### Calculated elastic constant C13 and electronic permittivity of crystals of space group R3m that contain sulfur

Below are the elastic constant C13 and electronic permittivity of 7 crystals of space group R3m that contain sulfur. These were computed, not measured. We used PBE as run in the unnamed code.

<table>
<tr><th>crystal</th><th>C13 (GPa)</th><th>electronic relative permittivity</th></tr>
<tr><td>Al2CS</td><td>30</td><td>7.01</td></tr>
<tr><td>Be3CdTe2S2</td><td>32</td><td>6.67</td></tr>
<tr><td>MgBe3Te2S2</td><td>31</td><td>6.01</td></tr>
<tr><td>MgZn4S5</td><td>39</td><td>5.51</td></tr>
<tr><td>ZnBe3Se3S</td><td>36</td><td>6.09</td></tr>
<tr><td>ZnPb3Se3S</td><td>21</td><td>8.85</td></tr>
<tr><td>ZnPbSeS</td><td>23</td><td>8.76</td></tr>
</table>

The electronic permittivity ranged from 5.51 for MgZn4S5 to 8.85 for ZnPb3Se3S. A higher elastic constant C13 generally went with a lower electronic permittivity. This was a tendency, not a strict rule. Compare Be3CdTe2S2 with MgBe3Te2S2. The elastic constant C13 of Be3CdTe2S2 was 32 GPa, that of MgBe3Te2S2 was 31 GPa. The electronic permittivity came to 6.67 and 6.01. So the electronic permittivity of Be3CdTe2S2 was higher, against the tendency. The 3 crystals that contain selenium had a mean electronic permittivity of 7.90. The others averaged 6.30.